SevenNet-0 calculations in SevenNet give the volume per atom and minimum optical phonon frequency of the 9 crystals of space group C2/m listed here.

```
crystal    volume per atom (Å³)  min. optical phonon at Γ (cm⁻¹)
CoW7                     15.647                            49.66
Ti3VO8                   10.632                           −74.83
Pb2OF5                   17.001                            30.19
Li2Cu3F6                 12.149                           −89.99
Ta6O13                   13.807                           −37.90
Hf5As5O2                 17.657                            30.16
Sr4SnPbO8                16.073                           −70.42
Hf2SiGeO8                10.739                            76.15
Bi4AsTe4I                35.792                            11.73
```

Hf2SiGeO8 has the highest minimum optical phonon frequency, 76.15 cm⁻¹, and Li2Cu3F6 the lowest, −89.99 cm⁻¹. In this table, minimum optical phonon frequency and volume per atom show no clear relation. Negative entries in the table denote imaginary frequencies. Where one appears, the structure is not stable in this form. Not all of these crystals need be makeable, and calculations of this kind cannot tell. Some exist only on paper.